## Mean nearest-neighbour distance and refractive index computed for crystals that contain oxygen

For 13 crystals that contain oxygen, the mean nearest-neighbour distance and refractive index were calculated with PBE in VASP 6.6.1 and collected in the table below.

```
crystal        structure  mean nearest-neighbour distance (Å)  long-wavelength refractive index
LaAgSO            P4/nmm                                 2.54                             2.639
KLaTi2O6           Fm-3m                                 2.13                             2.595
Ba2ZrTiO6          Fm-3m                                 2.20                             2.377
Ba2SrHf4SnO12     I4/mmm                                 2.25                             2.265
Sr2HfTiO6           Pmm2                                 2.10                             2.217
KAu3O2             P-3m1                                 2.33                             2.145
CsCu3O2            P-3m1                                 2.13                             2.102
LaLuAl2O6             R3                                 1.99                             2.061
SiGeO4              Pnc2                                 1.80                             2.008
AgNO3               R-3c                                 1.52                             1.903
CO2               P6_222                                 1.40                             1.827
CaSnB2O6             R-3                                 1.56                             1.815
K2ZrAlBO6            R3m                                 1.83                             1.790
```

No crystal in the table exceeded LaAgSO in mean nearest-neighbour distance, which came to 2.54 Å, and none fell below CO2, at 1.40 Å. The table showed a tendency for crystals of higher refractive index to have a larger mean nearest-neighbour distance. The tendency did not hold for KLaTi2O6 and KAu3O2. With a higher refractive index (2.595 against 2.145), KLaTi2O6 nevertheless had the smaller mean nearest-neighbour distance of the two (2.13 Å against 2.33 Å).